Calculations with r2SCAN in VASP 6.6.1 gave the maximum atomic spin moment, degree of spin polarisation near the Fermi level and density of states near the Fermi level of 7 crystals that contain germanium, which are collected in the table. The structures used were those relaxed previously with PBEsol, a separate method. Unlike the other columns, the mean atomic mass was not calculated but derived from the formula.

```
crystal	structure	max. spin moment of an atom (μB)	mean atomic mass (u)	degree of spin polarisation (%)	DOS within 0.2 eV of the Fermi level (states/eV per atom)
CoNi3GePb	P3m1	0.77	86	15.4	0.611
RuGePb2O6	I4/m	1.37	68	98.7	0.341
CoGe	P-3m1	2.07	66	46.4	0.680
FeGe	P2_13	1.73	64	51.2	0.755
MnFeGe	P6_3/mmc	2.92	61	53.8	1.153
Mn3GaCo3Ge	P4mm	2.97	60	28.3	0.773
Fe6CoGe	P4/mmm	2.61	58	42.3	0.604
```

The highest degree of spin polarisation near the Fermi level in the table is that of RuGePb2O6, at 98.7 %, and the lowest is that of CoNi3GePb, at 15.4 %. Within this set, the degree of spin polarisation near the Fermi level gives no clear indication of the mean atomic mass.

The calculations do not establish that every one of these crystals can be produced. Some of them exist only on paper.